Density and mean nearest-neighbour distance of crystals of space group I4/mmm

The table below collects the density and mean nearest-neighbour distance for 7 crystals of space group I4/mmm, computed with PET-OMat-S in UPET. Unlike the other columns, the mean atomic mass follows from the formula alone.

| crystal | density (g/cm³) | mean atomic mass (u) | mean nearest-neighbour distance (Å) |
|---|---|---|---|
| Nd2CuS4 | 5.33 | 68.61 | 2.54 |
| Sr2FeO4 | 5.13 | 42.15 | 2.11 |
| Y2NiO4 | 5.83 | 42.93 | 2.04 |
| Ni2W | 13.35 | 100.41 | 2.53 |
| VO2 | 1.85 | 27.65 | 1.80 |
| Ta4Al3Co8Ag | 10.75 | 86.50 | 2.52 |
| Zr2Ag | 7.47 | 96.77 | 3.04 |

Most of the time, the crystal with the larger mean nearest-neighbour distance is also the one with the higher mean atomic mass. Not every pair fits. With 2.54 Å, Nd2CuS4 has a larger mean nearest-neighbour distance than Ni2W (2.53 Å), and still its mean atomic mass of 68.61 u is lower than that of Ni2W, 100.41 u. Nothing in the table has a mean nearest-neighbour distance above that of Zr2Ag, 3.04 Å, or below that of VO2, 1.80 Å. Similar mean nearest-neighbour distance doesn't mean similar mean atomic mass, as Nd2CuS4 (2.54 Å) and Ni2W (2.53 Å) show with a mean atomic mass of 68.61 u and 100.41 u respectively.